**Results for crystals that contain calcium: effective hole mass and minimum direct gap**

Below are the calculated effective hole mass and minimum direct gap of 14 crystals that contain calcium. The calculations used GLLB-SC as implemented in GPAW. The crystal structures used here had been relaxed beforehand with PBEsol.

| crystal | hole mass (mₑ) | minimum direct gap (eV) |
|---|---|---|
| CaMg3H8 (Immm) | 1.062 | 6.36 |
| CaSb2O6 (P-31m) | 4.558 | 5.84 |
| Ca2PbF6 (P-3m1) | 2.455 | 7.80 |
| Ca4Sb2O (I4/mmm) | 0.330 | 2.36 |
| Ca3P2 (P-3m1) | 0.560 | 3.06 |
| CaMgO2 (R-3m) | 1.308 | 8.01 |
| CaTiO3 (Amm2) | 1.419 | 4.89 |
| Ca2ZnN2 (I4/mmm) | 1.233 | 2.51 |
| CaMg2Bi2 (P-3m1) | 0.165 | 1.44 |
| CaBr2 (Pnnm) | 1.035 | 8.24 |
| CaMg2Sb2 (P-3m1) | 0.266 | 2.45 |
| CaS (rock salt) | 0.598 | 5.35 |
| CaCd2P2 (P-3m1) | 0.240 | 1.92 |
| CaAlSiH (P3m1) | 0.380 | 1.81 |

Among these crystals, CaBr2 has the largest minimum direct gap, 8.24 eV, and CaMg2Bi2 has the smallest, 1.44 eV. As a rule, though not without exceptions, the minimum direct gap is larger for crystals whose effective hole mass is larger. The comparison of CaSb2O6 with CaBr2 runs against the tendency: the effective hole mass of CaSb2O6 is larger (4.558 mₑ against 1.035 mₑ), whereas its minimum direct gap is smaller (5.84 eV against 8.24 eV).